## Elastic constant C13, bulk modulus, elastic constant C11 and minimum optical phonon frequency of crystals of four elements

The elastic constant C13, bulk modulus, elastic constant C11 and minimum optical phonon frequency of 8 crystals of four elements were calculated with PET-MAD-S 1.6 in UPET and are gathered in the table that follows.

| crystal | structure | C13 (GPa) | bulk modulus (GPa) | C11 (GPa) | min. optical phonon at Γ (cm⁻¹) |
|---|---|---|---|---|---|
| TaNb2CN2 | P-6m2 | 90.59 | 266.5 | 525.5 | 127.50 |
| NaCu2SbS4 | I-42m | 47.88 | 55.9 | 75.2 | 71.36 |
| BaCdW2O8 | I-4 | 62.89 | 81.9 | 126.7 | 55.09 |
| Ta2NbSiC4 | P3m1 | 165.35 | 211.8 | 334.0 | 73.59 |
| TiCuAgRu | I-4m2 | 90.56 | 158.3 | 220.7 | 121.41 |
| K2Pb2SbP | P3m1 | 15.90 | 24.4 | 44.5 | 35.26 |
| CoPdSeO | R3m | 92.86 | 142.1 | 180.8 | 97.14 |
| YAlGa2N4 | R3m | 91.99 | 223.4 | 413.4 | 94.55 |

Of the crystals in the table, TaNb2CN2 has the highest bulk modulus, at 266.5 GPa, and K2Pb2SbP has the lowest, at 24.4 GPa. The crystals fall in precisely the same order whether they are sorted by bulk modulus or by elastic constant C11.